For 17 crystals that contain molybdenum I calculated the densities with PBE, using VASP, and the following table sets out the results. I have included the mean atomic mass, but it was not calculated in the same sense as the other columns. It comes from the formula alone.

```
crystal,structure,density (g/cm³),mean atomic mass (u)
MoPb2,P6_422,12.53,170
AlAgPt2Mo12,P2/m,11.07,105
TaVMoC3,P3m1,9.82,61
FeMo2,Fmmm,9.51,83
Ni3Mo,Pmmn,9.50,68
WMoSi2Ge2,Cmmm,9.17,80
Nb3Mo5N8,Cm,8.70,54
NbMoN2,P-3m1,8.60,54
Cr2Mo,cubic Laves,8.44,67
TiMoN2,Pmma,7.20,43
Cr2MoN3,Immm,7.17,40
Mo2GeC,P-4m2,7.10,69
Ba2TiMoO6,Fm-3m,6.41,51
CrW2MoO12,I4/mmm,5.41,44
KYMo2O6,P-6m2,5.12,42
MoTeO6,I4/m,4.94,40
MoSn3S8,R-3m,4.08,59
```

Of the crystals in the table, MoPb2 has the highest density (12.53 g/cm³) and MoSn3S8 the lowest (4.08 g/cm³). As a rough rule, the higher the density, the higher the mean atomic mass, with some exceptions. I would point to Cr2MoN3 and MoSn3S8 as a case that goes against this. Although Cr2MoN3 has the higher density (7.17 g/cm³, compared with 4.08 g/cm³), its mean atomic mass (40 u) is lower than that of MoSn3S8 (59 u). For MoSn3S8 the mean atomic mass is larger than for Cr2MoN3, yet the density is lower. I attribute this to the larger volume per atom of MoSn3S8: 24.0 Å³, compared with 9.3 Å³. Likewise, Nb3Mo5N8 has a higher density than Mo2GeC, at 8.70 g/cm³ compared with 7.10 g/cm³, while its mean atomic mass, 54 u, is lower than that of Mo2GeC, which is 69 u. I find Mo2GeC less dense than Nb3Mo5N8 even though its atoms are heavier. This follows entirely from the volume per atom, which is 16.2 Å³ for Mo2GeC and 10.4 Å³ for Nb3Mo5N8. The 4 crystals that contain oxygen have a mean density of 5.47 g/cm³, the others one of 8.68 g/cm³.

These calculations do not tell me whether all of these crystals can be made, and some of them exist only on paper.